The following table gives calculated values of transverse speed of sound, longitudinal speed of sound and formation energy for 10 crystals of three elements. All values were obtained with PET-MAD-S 1.6 in UPET 0.3.1.

| crystal | transverse speed of sound (km/s) | longitudinal speed of sound (km/s) | formation energy (eV/atom) |
|---|---|---|---|
| Mg6Te5Se (Cmmm) | 2.6 | 4.328 | −1.056 |
| TaVN (P3m1) | 2.8 | 5.612 | −0.942 |
| Al2CS (R-3m) | 5.9 | 9.353 | −0.516 |
| TiNbSi4 (P2_1/m) | 4.4 | 7.402 | −0.508 |
| Ca4AlBi (P4mm) | 2.2 | 3.948 | −0.501 |
| Sn4Se5S3 (Cm) | 2.2 | 3.782 | −0.452 |
| In5Sb4As (R3m) | 2.0 | 3.648 | −0.253 |
| Al4BiSb3 (Pmm2) | 2.4 | 4.252 | −0.196 |
| AlW2Mo (Imm2) | 2.9 | 5.187 | −0.022 |
| Si10GeSn (Pm) | 4.0 | 6.938 | 0.046 |

In general, the transverse speed of sound increases with the longitudinal speed of sound, although the correspondence is not strict. One departure concerns TaVN and AlW2Mo. With a longitudinal speed of sound of 5.612 km/s, TaVN exceeds AlW2Mo (5.187 km/s), while its transverse speed of sound, at 2.8 km/s, is lower than that of AlW2Mo, at 2.9 km/s. At the extremes of the table are Al2CS, whose transverse speed of sound of 5.9 km/s is the highest transverse speed of sound listed, and In5Sb4As, whose transverse speed of sound of 2.0 km/s is the lowest transverse speed of sound.